The table below lists the mean nearest-neighbour distance and density of 14 crystals of space group I-42d, calculated with LAK in VASP 6.6.1.

```
crystal  mean nearest-neighbour distance (Å)  density (g/cm³)
GaAuTe2                                2.728            6.798
InAuTe2                                2.820            6.667
AlAuTe2                                2.706            6.322
SiGe2Pb                                2.539            5.770
SiPbP2                                 2.447            5.153
CdSiAs2                                2.471            4.800
SiGe2Sn                                2.510            4.675
CdSnP2                                 2.568            4.559
AgBS2                                  2.129            4.510
GeSe2                                  2.395            4.361
CdGeP2                                 2.427            4.356
MgGeAs2                                2.517            4.006
MgSiN2                                 1.838            3.149
LiBS2                                  2.065            2.273
```

For mean nearest-neighbour distance, the extremes are InAuTe2 with 2.820 Å and MgSiN2 with 1.838 Å. In general, a higher density goes with a larger mean nearest-neighbour distance in this table, though not in every case. For SiPbP2 and CdSnP2, the tendency is reversed. Although SiPbP2 has the higher density (5.153 g/cm³ against 4.559 g/cm³), its mean nearest-neighbour distance of 2.447 Å is smaller than that of CdSnP2, 2.568 Å. Down one group of the periodic table, with all else unchanged, the mean nearest-neighbour distance increases at every step: AlAuTe2 2.706 Å, GaAuTe2 2.728 Å, InAuTe2 2.820 Å.